Crystals that contain nitrogen compared by density, volume per atom and formation energy

Using SevenNet-l3i5 in SevenNet, we obtained the density, volume per atom and formation energy of 19 crystals that contain nitrogen. The table shows them.

| crystal | structure | density (g/cm³) | volume per atom (Å³) | formation energy (eV/atom) |
|---|---|---|---|---|
| AlN | rock salt | 4.058 | 8.39 | -1.2792 |
| TiCuN2 | P6_3/mmc | 6.166 | 9.39 | -0.3785 |
| Cr3Mo4N7 | C2/m | 7.958 | 9.51 | -0.2995 |
| GaB2AsN2 | P3m1 | 5.210 | 10.32 | -0.0623 |
| HfMo2N3 | P-6m2 | 10.714 | 10.65 | -0.7284 |
| LiNO2 | Imm2 | 2.031 | 10.82 | -0.8973 |
| Ti2Ta4C3N3 | P-62m | 11.318 | 10.97 | -0.7866 |
| CeNO4 | I4_1/amd | 5.035 | 11.99 | -1.3655 |
| ZrHfCN | R3m | 9.874 | 12.43 | -1.4021 |
| TaWN2 | P3m1 | 13.045 | 12.50 | -0.4109 |
| Zr2N2O | C2/m | 6.005 | 12.53 | -2.0240 |
| Si2GeSn3N8 | C2 | 5.510 | 12.85 | -0.1794 |
| ZrTiN | P4/nmm | 5.879 | 14.41 | -1.1983 |
| Zr4AlN3 | P6_3/mmc | 6.216 | 14.49 | -1.4224 |
| Zr2HfTiN2 | Amm2 | 7.957 | 15.19 | -1.2666 |
| Sc3In2As3N8 | Pm | 4.736 | 15.37 | -0.4050 |
| YGaIn2N4 | Cm | 5.952 | 15.49 | -0.4048 |
| MgCd2N2 | I4/mmm | 5.870 | 15.68 | 0.3542 |
| Pt2NCl | P4_2 | 8.445 | 21.61 | 0.3670 |

Volume per atom and formation energy vary without a clear pattern across the table. The volume per atom is largest for Pt2NCl, at 21.61 Å³, and smallest for AlN, at 8.39 Å³. Compare TaWN2 and Zr2N2O. Their volumes per atom, 12.50 Å³ and 12.53 Å³, are almost equal. Their formation energies, -0.4109 eV/atom and -2.0240 eV/atom, are clearly different.